We calculated the lattice parameter b, volume per atom and band gap of 12 crystals of space group P2 with SCAN, using VASP. The results are given in the table.

| crystal | b (Å) | volume per atom (Å³) | band gap (eV) |
|---|---|---|---|
| ZrTiTaSi6 | 6.65 | 14.92 | 0.00 |
| ZrTaNbSi6 | 6.65 | 15.03 | 0.00 |
| ZrTaMoSi6 | 6.57 | 14.61 | 0.00 |
| ZrTaVSi6 | 6.56 | 14.43 | 0.00 |
| TiTaVSi6 | 6.46 | 13.59 | 0.00 |
| ZrSiGeO6 | 6.13 | 18.25 | 5.03 |
| HfSiGeO6 | 6.09 | 17.88 | 4.95 |
| SiGePbO6 | 6.00 | 17.57 | 1.85 |
| LuTa2AlO8 | 5.64 | 11.22 | 4.18 |
| LaLuTa2O8 | 5.58 | 12.78 | 4.48 |
| LuYTa2O8 | 5.41 | 11.97 | 4.53 |
| InAg9Sn2 | 5.10 | 18.49 | 0.00 |

We find no clear link between the lattice parameter b and the volume per atom here. Crystals that contain tantalum (8 of them) have a mean volume per atom of 13.57 Å³, compared with 18.05 Å³ for the others. The volume per atom is largest for InAg9Sn2 and smallest for LuTa2AlO8.